### Reading a table of electron affinity and band gap for films with (001) faces that contain sulfur

Each row of the table is one of 20 films with (001) faces that contain sulfur, and the columns give the electron affinity and band gap. These values were obtained by calculation with PBEsol in VASP.

| crystal | crystal structure | film | electron affinity (eV) | band gap (eV) |
|---|---|---|---|---|
| Ti3S2O4(001) | – | 7 Å, S at the surface | 5.82 | 1.1 |
| WPbS4(001) | I4_1/a | 15.5 Å | 5.26 | 0.8 |
| TaCuS3(001) | Pnma | 17.5 Å | 5.21 | 0.3 |
| TaInSe2S2(001) | P2_1/c | 6.3 Å | 4.87 | 0.8 |
| SnS2(001) | Fd-3m | 5.2 Å | 4.61 | 1.3 |
| Ir2SbAsS2(001) | P2_1 | 11.8 Å | 4.60 | 0.4 |
| RhSbS(001) | P2_13 | 6.0 Å | 4.50 | 0.3 |
| BaZrS3(001) | Pnma | 6.9 Å | 4.39 | 1.6 |
| LiSbS2(001) | C2/c | 8.2 Å | 4.02 | 0.5 |
| PtS2(001) | Pnnm | 3.7 Å | 4.00 | 0.8 |
| Na3PTeS3(001) | – | 14 Å, Te at the surface | 3.98 | 1.7 |
| KNa2SbS4(001) | I-42m | 11.7 Å | 3.93 | 2.2 |
| Cu4Au2S3(001) | – | 8 Å, Au at the surface | 3.90 | 0.9 |
| ThS2(001) | Pnma | 4.3 Å | 3.80 | 3.0 |
| K3SbS4(001) | I-43m | 15.3 Å | 3.68 | 2.1 |
| ZnS(001) | P4_2/mnm | 7.6 Å | 3.54 | 2.6 |
| CaS(001) | rock salt | 5.6 Å | 2.37 | 2.6 |
| Na2SO4(001) | Fddd | 15.4 Å | 2.11 | 4.9 |
| KHgS(001) | C2/m | 14.2 Å | 1.97 | 1.1 |
| La2SO6(001) | C2/c | 7.9 Å | 0.99 | 4.0 |

There is a tendency here, though not a strict law. A larger electron affinity generally goes with a smaller band gap. Ti3S2O4(001) and RhSbS(001) run against this tendency. Ti3S2O4(001) has the larger electron affinity of the two (5.82 eV and 4.50 eV), while its band gap is larger (1.1 eV and 0.3 eV). Splitting the table helps here. Crystals that contain oxygen, 3 in all, average 3.3 eV in band gap, and the rest average 1.4 eV.